I ran MACE-MPA-0 calculations in MACE on 10 crystals of the NiAs type, and the table below collects their Young's modulus, bulk modulus and lattice parameter c.

```
crystal  Young's modulus (GPa)  bulk modulus (GPa)   c (Å)
TaAs                    286.25                 226  6.8898
SiGe                     59.00                  77  6.0898
CoCu                    186.75                 170  8.4616
PaN                     135.10                 186  6.0236
NiSe                     62.14                 113  5.2561
CdTe                     25.91                  50  7.1463
AlRu                    187.34                 175  7.7585
FePd                    166.83                 165  8.7203
TaC                     421.99                 353  5.7391
LaAs                     89.17                  64  7.5156
```

Of all entries, TaC shows the highest bulk modulus, 353 GPa. At the other end is CdTe, with 50 GPa. I see a tendency for a higher bulk modulus to go with a higher Young's modulus. It is not without exceptions. PaN and CoCu do not fit the tendency. With 186 GPa against 170 GPa, PaN has the higher bulk modulus, while its Young's modulus of 135.10 GPa is lower than the 186.75 GPa of CoCu.